## Computed density and mean nearest-neighbour distance for a set of crystals of space group P-3m1

Here the calculated density and mean nearest-neighbour distance are shown for 19 crystals of space group P-3m1. The values come from SevenNet-l3i5+D3(BJ) calculations carried out in SevenNet 0.13.0. The mean atomic mass is taken from the formula of each crystal and does not come from the calculations.

| crystal | density (g/cm³) | mean atomic mass (u) | mean nearest-neighbour distance (Å) |
|---|---|---|---|
| Mg3Bi2 | 5.92 | 98.2 | 2.9483 |
| Mg3Sb2 | 4.12 | 63.3 | 2.8584 |
| SrCd2P2 | 5.33 | 74.9 | 2.7229 |
| ZrSn3Se8 | 5.76 | 89.9 | 2.7131 |
| Mg3As2 | 3.60 | 44.6 | 2.6474 |
| ZrSnS4 | 4.22 | 56.4 | 2.5717 |
| ZrHfS4 | 5.04 | 66.3 | 2.5510 |
| La2SO2 | 5.83 | 68.4 | 2.5326 |
| Ca2Al2Se5 | 3.83 | 58.8 | 2.5272 |
| TiSnS4 | 4.04 | 49.1 | 2.5002 |
| Zn2Al2Se5 | 4.82 | 64.4 | 2.4426 |
| Gd2O3 | 8.51 | 72.5 | 2.3115 |
| MgB2I8 | 4.14 | 96.5 | 2.3014 |
| Ba3HfSn2O9 | 7.44 | 64.8 | 2.2528 |
| YScF6 | 3.80 | 31.0 | 2.1695 |
| ScInF6 | 4.46 | 34.2 | 2.1370 |
| LaScAl2O6 | 4.71 | 33.4 | 1.9312 |
| ZnAl2SnO6 | 4.96 | 33.4 | 1.9005 |
| Mg2TiO4 | 3.38 | 22.9 | 1.8904 |

The two ends of the density column are Gd2O3, whose value of 8.51 g/cm³ is the highest, and Mg2TiO4, whose value of 3.38 g/cm³ is the lowest. The mean atomic mass mostly follows the density, so that a higher density tends to come with a higher mean atomic mass.

This does not hold for Ba3HfSn2O9 and MgB2I8. Although Ba3HfSn2O9 has the higher density of the two (7.44 g/cm³ against 4.14 g/cm³), its mean atomic mass is lower, at 64.8 u against 96.5 u. With a volume per atom of 38.698 Å³ against 14.465 Å³ for Ba3HfSn2O9, the atoms of MgB2I8 take up more room. This is why MgB2I8 is the less dense of the two even though its atoms are heavier, since density is the mean atomic mass divided by the volume per atom. Compare ZrSnS4 and MgB2I8: the density is nearly equal (4.22 g/cm³ and 4.14 g/cm³), yet the mean atomic mass differs clearly (56.4 u and 96.5 u). In the series Mg3As2 3.60 g/cm³, Mg3Sb2 4.12 g/cm³, Mg3Bi2 5.92 g/cm³, only one element changes, moving down a group of the periodic table, and the density rises at each step. The 6 crystals that contain oxygen have a mean density of 5.80 g/cm³, against 4.54 g/cm³ for the rest.